**Data: work function and density of states near the Fermi level of films with (110) faces**

Calculated work function and density of states near the Fermi level of 8 films with (110) faces are given below. Method: r2SCAN. Program: GPAW. The crystal structures were relaxed beforehand with PBEsol.

```
crystal,crystal structure,film,work function (eV),DOS within 0.2 eV of the Fermi level (states/eV per atom)
Au(110),–,"13 Å, Au at the surface",4.99,0.276
CoSi2(110),–,"9 Å, Si at the surface",4.96,0.525
W(110),–,"13 Å, W at the surface",4.88,0.538
AlRu(110),CsCl type,10.5 Å,4.76,0.903
HfW(110),CsCl type,11.6 Å,4.41,1.315
Mo(110),bcc,4.4 Å,4.40,0.962
Hf2Pd(110),I4/mmm,4.6 Å,4.05,1.070
BaHg(110),CsCl type,11.6 Å,2.55,0.843
```

In most cases, the higher the density of states near the Fermi level, the smaller the work function. The tendency does not hold for HfW(110) and BaHg(110). Although the density of states near the Fermi level of HfW(110) (1.315 states/eV per atom) is higher than that of BaHg(110) (0.843 states/eV per atom), its work function (4.41 eV) is larger than that of BaHg(110) (2.55 eV). Density of states near the Fermi level: maximum 1.315 states/eV per atom (HfW(110)), minimum 0.276 states/eV per atom (Au(110)).